## Computed density, lattice parameter a and band gap of selected crystals of space group I4/m that contain sulfur

The calculations used PBE as implemented in VASP. They were carried out for 7 crystals of space group I4/m that contain sulfur. The table gives the resulting density, lattice parameter a and band gap.

```
crystal    density (g/cm³)   a (Å)  band gap (eV)
Mg4ZnS5               3.05  8.2244          1.846
BaFe2S4               4.05  7.7249          0.459
Ba2CaWS6              4.54  6.9907          0.363
La2SnPbS6             5.07  7.1291          0.321
CaMnS3                3.35  5.8616          0.000
Sr2MgReS6             4.38  6.5396          0.000
Sr2TiMoS6             3.99  6.5415          0.000
```

The table shows a tendency. A larger lattice parameter a usually comes with a larger band gap. La2SnPbS6 does not fit this pattern when set beside Ba2CaWS6. Its lattice parameter a is larger, 7.1291 Å against 6.9907 Å. Its band gap is smaller, 0.321 eV against 0.363 eV.